## Results for single layers: density of states near the Fermi level and mean nearest-neighbour distance

We calculate density of states near the Fermi level and mean nearest-neighbour distance for 12 single layers with PBE, running GPAW, and list the results below.

| crystal | DOS within 0.2 eV of the Fermi level (states/eV per atom) | mean nearest-neighbour distance (Å) |
|---|---|---|
| MnAlGaS4 | 0.249 | 2.32 |
| NbCrS4 | 0.496 | 2.40 |
| Nb2WMoS8 | 0.468 | 2.44 |
| Ge3TeS5 | 0.202 | 2.44 |
| VPtSe2S2 | 0.368 | 2.44 |
| ZrTiMoS6 | 0.486 | 2.46 |
| TiPtTe2S2 | 0.359 | 2.48 |
| Ta3Se4S2 | 0.513 | 2.53 |
| VWTeSe3 | 0.429 | 2.56 |
| Nb2TeSe3 | 0.870 | 2.64 |
| TiMoTe4 | 0.719 | 2.75 |
| GeSn2Te6 | 0.703 | 2.87 |

The mean nearest-neighbour distance is largest for GeSn2Te6 (2.87 Å) and smallest for MnAlGaS4 (2.32 Å). We see a general tendency for a larger mean nearest-neighbour distance to go with a higher density of states near the Fermi level. TiPtTe2S2 and NbCrS4 do not fit the tendency. With the larger mean nearest-neighbour distance (2.48 Å against 2.40 Å), TiPtTe2S2 still has the lower density of states near the Fermi level (0.359 states/eV per atom against 0.496 states/eV per atom). A close match in mean nearest-neighbour distance (2.44 Å for Ge3TeS5, 2.46 Å for ZrTiMoS6) goes with a clear difference in density of states near the Fermi level (0.202 states/eV per atom against 0.486 states/eV per atom).